## Volume per atom, net spin moment per atom and density of crystals that contain calcium

Volume per atom, net spin moment per atom and density were calculated for 10 crystals that contain calcium with r2SCAN in VASP 6.6.1 and are collected below.

```
crystal,volume per atom (Å³),net moment per atom (μB),density (g/cm³)
Ca2NiN2 (I4/mmm),15.371,0.00,3.6
CaMnO3 (cubic perovskite),10.357,0.00,4.6
CaNiO2 (P4/mmm),11.365,0.15,4.8
Ca2NiWO6 (I4/m),11.521,0.20,6.0
Ca2LaRuO6 (C2/m),13.931,0.30,5.0
CaMgMn3O8 (Cm),10.805,0.69,4.2
CaFeClO2 (C2/m),16.365,1.00,3.3
CaCr4CoO8 (F-43m),11.112,1.07,4.6
CaMn2O4 (I4_1/a),11.780,1.14,4.3
CaMnO2 (Pmmm),12.374,1.25,4.3
```

The 3 crystals that contain nickel average 0.12 μB in net spin moment per atom. The others average 0.78 μB. Net spin moment per atom versus density: no discernible pattern.